Computed outward shift of the neighbours, maximum shift of a host atom and maximum gap near the Fermi level of point defects in crystals that contain tin

The following 11 point defects in crystals that contain tin were calculated with rVV10. The program was the unnamed code. The table shows their outward shift of the neighbours, maximum shift of a host atom and maximum gap near the Fermi level.

| crystal | crystal structure | defect | mean outward shift of neighbours (Å) | max. shift of a host atom (Å) | max. gap near the Fermi level (eV) |
|---|---|---|---|---|---|
| MgGeSn2O4 | Pm | Ge-on-Sn antisite (site 2 of 2), cell of 32 atoms | -0.046 | 0.132 | 1.09 |
| Sn2O3 | C2/m | O vacancy (site 1 of 3), cell of 29 atoms | 0.083 | 0.400 | 0.68 |
| Ge2Sn2Se3S | Pm | Se vacancy (site 3 of 6), cell of 31 atoms | -0.375 | 0.536 | 0.24 |
| CdSn5S6 | Pm | Sn vacancy (site 4 of 5), cell of 23 atoms | 0.197 | 0.503 | 0.25 |
| SnPbO2 | I-4m2 | O vacancy (site 3 of 4), cell of 31 atoms | 0.154 | 0.310 | 0.43 |
| SiSnS4 | P-4m2 | Si-on-S antisite (next to 2 Si), cell of 24 atoms | -0.009 | 0.073 | 0.36 |
| Ge3SnTeSe3 | Pm | Sn vacancy, cell of 31 atoms | -0.034 | 0.309 | 0.38 |
| SnPS3 | Pc | Sn vacancy (9-fold site), cell of 39 atoms | -0.022 | 0.585 | 1.91 |
| GeSnSe2 | Pmn2_1 | Sn-on-Ge antisite, cell of 32 atoms | 0.104 | 0.129 | 0.68 |
| GeSnO4 | P-3m1 | Ge vacancy, cell of 23 atoms | 0.185 | 0.215 | 0.99 |
| Ge4SnTe4S | Cm | Ge vacancy (site 3 of 4), cell of 29 atoms | 0.034 | 0.155 | 0.85 |

Among these crystals, the maximum gap near the Fermi level of the Sn vacancy in SnPS3 is largest, namely 1.91 eV. That of the Se vacancy in Ge2Sn2Se3S is smallest, namely 0.24 eV. For these crystals, the maximum shift of a host atom and the maximum gap near the Fermi level appear to be unrelated.